### Computed density, formation energy and volume per atom of crystals of space group P-3m1 that contain antimony

Here are 9 crystals of space group P-3m1 that contain antimony with their density, formation energy and volume per atom, calculated with PBEsol using GPAW.

```
crystal     density (g/cm³)  formation energy (eV/atom)  volume per atom (Å³)
CuAuSb2                9.97                     -0.0423                 21.00
BaCd2Sb2               6.43                     -0.5343                 31.31
Cu5Au3Sb8              9.56                     -0.0324                 20.44
Ba2NbSbTe6             6.23                     -0.6849                 33.47
Sr2NbSbTe6             5.68                     -0.5545                 33.79
SrZn2Sb2               5.83                     -0.4668                 26.33
CaMg2Sb2               3.98                     -0.7272                 27.70
CuPtSb2               10.51                     -0.2694                 19.83
SrCu2Sb2               6.37                     -0.3061                 23.89
```

In terms of density, the range runs from 3.98 g/cm³ for CaMg2Sb2 up to 10.51 g/cm³ for CuPtSb2. Broadly speaking, a crystal with a higher density also has a higher formation energy, but the pattern is not strict.

CuPtSb2 doesn't follow this. Its density is higher than that of Cu5Au3Sb8 (10.51 g/cm³ against 9.56 g/cm³), yet its formation energy, -0.2694 eV/atom, is lower than the -0.0324 eV/atom of Cu5Au3Sb8. Taking the 4 crystals that contain copper, the mean density is 9.10 g/cm³, against 5.63 g/cm³ for the rest.